Minimum direct gap, Poisson's ratio and elastic constant C11 of crystals that contain selenium

This table brings together 8 crystals that contain selenium and their minimum direct gap, Poisson's ratio and elastic constant C11. The numbers come from r2SCAN+D3(BJ)-ATM calculations run in the unnamed plane-wave code.

| crystal | structure | minimum direct gap (eV) | Poisson's ratio | C11 (GPa) |
|---|---|---|---|---|
| Mg2SeS | P-4m2 | 3.5 | 0.3474 | 89 |
| Zn2SeS | P-4m2 | 2.2 | 0.3065 | 127 |
| InSe | R3m | 0.8 | 0.2618 | 70 |
| GaSe | P6_3/mmc | 1.5 | 0.2418 | 103 |
| GeSeS | P3m1 | 1.0 | 0.2408 | 149 |
| RuSe2 | Pa-3 | 0.8 | 0.2209 | 344 |
| MoTeSe | R3m | 1.4 | 0.2177 | 153 |
| WSeS | P-6m2 | 1.0 | 0.2079 | 227 |

Looking down the elastic constant C11 column, the largest value belongs to RuSe2 (344 GPa) and the smallest to InSe (70 GPa). A higher Poisson's ratio mostly goes with a lower elastic constant C11 in this table, although the trend is not strict.

Not all crystals follow this pattern. The Poisson's ratio is higher for Mg2SeS (0.3474) than for InSe (0.2618), whereas the elastic constant C11 of Mg2SeS (89 GPa) is higher than that of InSe (70 GPa). RuSe2 and MoTeSe have nearly the same Poisson's ratio (0.2209 and 0.2177), but their elastic constant C11 differs clearly (344 GPa against 153 GPa).